## A comparison of density and volume per atom among crystals of space group Immm that contain nitrogen

Using MACE-MPA-0 calculations run in MACE 0.3.16, the density and volume per atom were determined for 10 crystals of space group Immm that contain nitrogen. The results are shown below. Unlike the other columns, the mean atomic mass does not come from the calculations. It is fixed by the formula of each crystal.

| crystal | mean atomic mass (u) | density (g/cm³) | volume per atom (Å³) |
|---|---|---|---|
| YAl2N3 | 31 | 4.72 | 10.84 |
| Ti2CrN3 | 32 | 5.76 | 9.12 |
| ZrV4N5 | 37 | 6.41 | 9.46 |
| Y2Sc3N5 | 38 | 4.93 | 12.88 |
| Zr2Ti2NbN5 | 44 | 6.64 | 11.04 |
| HfV4N5 | 45 | 8.02 | 9.36 |
| Y2ScIn2N5 | 52 | 6.45 | 13.44 |
| Nb3CN2 | 53 | 7.88 | 11.20 |
| HfNb2CN2 | 67 | 9.83 | 11.38 |
| Hf2TiN3 | 74 | 11.16 | 11.08 |

- Of the crystals listed, Hf2TiN3 has the highest density (11.16 g/cm³), while the lowest density belongs to YAl2N3 (4.72 g/cm³).
- In these crystals, a higher mean atomic mass generally goes along with a higher density.
- The trend does not hold for every pair. For Y2Sc3N5 the mean atomic mass is 38 u, higher than the 32 u of Ti2CrN3, but the density of Y2Sc3N5 is 4.93 g/cm³, which is lower than the 5.76 g/cm³ found for Ti2CrN3.
- The lower density of Y2Sc3N5 compared with Ti2CrN3 comes from the larger room its atoms take up, with a volume per atom of 12.88 Å³ against 9.12 Å³. This outweighs the higher mean atomic mass of Y2Sc3N5, since density is mean atomic mass divided by volume per atom.
- Averaged over the 3 crystals that contain hafnium, the density is 9.67 g/cm³, compared with 6.11 g/cm³ for the others.